**Table of maximum atomic spin moment and maximum gap near the Fermi level for point defects in crystals that contain iodine**

Here the calculated maximum atomic spin moment and maximum gap near the Fermi level are shown for 8 point defects in crystals that contain iodine. The values come from HSEsol calculations carried out in VASP 6.6.1. The calculations start from structures that were relaxed earlier with PBE.

```json
[
  {"crystal": "CsI3", "crystal structure": "Pnma", "defect": "8.33% Te", "max. spin moment of an atom (μB)": 0.250, "max. gap near the Fermi level (eV)": 1.1},
  {"crystal": "GeI2", "crystal structure": "–", "defect": "I vacancy, sheet, cell of 35 atoms", "max. spin moment of an atom (μB)": 0.097, "max. gap near the Fermi level (eV)": 1.6},
  {"crystal": "Na3ICl2", "crystal structure": "P-3m1", "defect": "Te-doped, +2.4% biaxial strain in the (0001) plane, cell of 24 atoms", "max. spin moment of an atom (μB)": 0.454, "max. gap near the Fermi level (eV)": 2.5},
  {"crystal": "SrI2", "crystal structure": "Pnma", "defect": "Te-doped, cell of 24 atoms", "max. spin moment of an atom (μB)": 0.461, "max. gap near the Fermi level (eV)": 2.6},
  {"crystal": "CsI", "crystal structure": "CsCl type", "defect": "I vacancy, cell of 31 atoms", "max. spin moment of an atom (μB)": 0.005, "max. gap near the Fermi level (eV)": 3.6},
  {"crystal": "LiI", "crystal structure": "NiAs type", "defect": "Te-doped, cell of 48 atoms", "max. spin moment of an atom (μB)": 0.411, "max. gap near the Fermi level (eV)": 3.8},
  {"crystal": "BaI2", "crystal structure": "P-62m", "defect": "Ba vacancy (site 2 of 2), cell of 26 atoms", "max. spin moment of an atom (μB)": 0.171, "max. gap near the Fermi level (eV)": 3.9},
  {"crystal": "LiIO3", "crystal structure": "P6_3", "defect": "F interstitial, cell of 31 atoms", "max. spin moment of an atom (μB)": 0.121, "max. gap near the Fermi level (eV)": 4.0}
]
```

The values in the table do not show any clear tendency linking the maximum atomic spin moment with the maximum gap near the Fermi level. Looking at the maximum atomic spin moment column, Te-doped SrI2 comes out on top with 0.461 μB and the I vacancy in CsI at the bottom with 0.005 μB.